We begin with a table of 11 point defects in crystals that contain tellurium and their outward shift of the neighbours and maximum atomic spin moment. The values come from calculations with PBE+D3(BJ), carried out in VASP.

\begin{tabular}{lrrrr}
\hline
crystal & crystal structure & defect & mean outward shift of neighbours (Å) & max. spin moment of an atom (μB) \\
\hline
MnBi2Te2Se2 & R-3m & Mn-on-Te antisite, cell of 28 atoms & -0.354 & 4.27 \\
BiTe & P-3m1 & Bi vacancy (site 2 of 3), cell of 35 atoms & -0.066 & 0.06 \\
Mo4TeSe3S4 & P3m1 & Se vacancy (site 1 of 3), cell of 35 atoms & -0.021 & 0.00 \\
W4TeSe7 & P3m1 & W vacancy (site 2 of 4), cell of 35 atoms & -0.013 & 0.01 \\
PbBi4Te7 & P-3m1 & Pb-on-Te antisite (site 4 of 4), cell of 36 atoms & 0.001 & 0.25 \\
BiSbTe2S & Cm & Bi vacancy (next to 3 S and 3 Te), cell of 29 atoms & 0.017 & 0.18 \\
VTeSe & P-6m2 & Te-on-Se antisite, cell of 24 atoms & 0.069 & 0.85 \\
W2TeSe3 & P3m1 & Se-on-W antisite (next to 6 Se), cell of 24 atoms & 0.087 & 0.04 \\
Rb2Te & antifluorite & Rb vacancy, cell of 23 atoms & 0.106 & 0.09 \\
ScSb3Te6 & R3m & Te vacancy (site 3 of 6), cell of 29 atoms & 0.293 & 0.00 \\
V2Te3Se & P3m1 & Te vacancy (site 3 of 3), cell of 23 atoms & 0.330 & 0.87 \\
\hline
\end{tabular}

No clear connection between the maximum atomic spin moment and the outward shift of the neighbours can be seen among the crystals listed.